### Crystals that contain indium: calculated band gaps

The band gaps in this table belong to 8 crystals that contain indium and result from calculations with LDA (VWN) in FLEUR MaX-R8.1. All calculations use geometries relaxed beforehand with r2SCAN. The formula alone fixes the mean atomic mass, so this column does not come from the calculations.

| crystal | structure | mean atomic mass (u) | band gap (eV) |
|---|---|---|---|
| Al2InN3 | Cmc2_1 | 35.1 | 2.3 |
| Rb2InCuF6 | Fm-3m | 46.3 | 0.0 |
| Ti3InN2 | P6_3/mmc | 47.7 | 0.0 |
| AlIn2N3 | Immm | 49.8 | 0.9 |
| RbInS2 | I4/mcm | 66.1 | 2.0 |
| LiInSe2 | I4/mcm | 69.9 | 1.1 |
| In2Sn | antifluorite | 116.1 | 0.0 |
| InTlSe2 | I4/mcm | 119.3 | 0.5 |

Knowing the band gap of a crystal here tells you little about its mean atomic mass.